The mean nearest-neighbour distance and net spin moment per atom given below for 10 crystals of space group I4/mcm come from calculations with PBE in VASP 6.6.1. The column of mean atomic masses is derived from the formulas, not from the calculations.

```
crystal    mean nearest-neighbour distance (Å)  net moment per atom (μB)  mean atomic mass (u)
BaCu2B2O6                                 1.62                     0.182                 34.73
Li5VP2O9                                  1.72                     0.118                 17.15
MgMnO3                                    1.93                     0.000                 25.45
CrCdF4                                    2.05                     0.667                 40.07
SrMnO3                                    2.06                     0.000                 38.11
Co2B                                      2.13                     0.675                 42.89
Co2Ir                                     2.34                     1.273                103.36
TiV4Si3                                   2.47                     0.000                 41.99
FeGe2                                     2.53                     0.000                 67.03
MnSn2                                     2.79                     0.756                 97.45
```

MnSn2 stands out with the largest mean nearest-neighbour distance, 2.79 Å, whereas the smallest value, 1.62 Å, is found for BaCu2B2O6. The mean nearest-neighbour distance and the mean atomic mass broadly rise together: a larger mean nearest-neighbour distance usually comes with a higher mean atomic mass. A counterexample is FeGe2, whose mean nearest-neighbour distance (2.53 Å) is larger than that of Co2Ir (2.34 Å) but whose mean atomic mass (67.03 u) is lower than the value for Co2Ir (103.36 u).